Values of density of states near the Fermi level and Fermi velocity are given for 7 crystals that contain arsenic. They were obtained from MS2 calculations run in VASP. Structures: relaxed with PBE prior to these calculations. Mean atomic mass: computed from the formula, independent of the calculations.

| crystal | mean atomic mass (u) | DOS within 0.2 eV of the Fermi level (states/eV per atom) | mean Fermi velocity (×10⁵ m/s) |
|---|---|---|---|
| InBAsP (R3m) | 57.9 | 0.20 | 3.99 |
| MgIrAs2 (R3m) | 91.6 | 0.51 | 4.71 |
| MgPtAs2 (R3m) | 92.3 | 0.55 | 4.55 |
| TaNbAsP (Imm2) | 94.9 | 0.16 | 3.32 |
| NiHgAsBr (P3m1) | 103.5 | 0.31 | 5.75 |
| TaNbSbAs (Imm2) | 117.6 | 0.23 | 3.77 |
| TaNbBiAs (Imm2) | 139.4 | 0.29 | 3.96 |

MgPtAs2 has the highest density of states near the Fermi level in the table, 0.55 states/eV per atom. The lowest is that of TaNbAsP, 0.16 states/eV per atom. Crystals with a higher Fermi velocity tend to have a higher density of states near the Fermi level.

A deviation: NiHgAsBr has Fermi velocity 5.75 ×10⁵ m/s and density of states near the Fermi level 0.31 states/eV per atom, while MgPtAs2 has Fermi velocity 4.55 ×10⁵ m/s and density of states near the Fermi level 0.55 states/eV per atom. Although the Fermi velocity of NiHgAsBr is higher, its density of states near the Fermi level is lower. Averaged over the 3 crystals that contain niobium, the density of states near the Fermi level is 0.23 states/eV per atom. The average over the others is 0.39 states/eV per atom.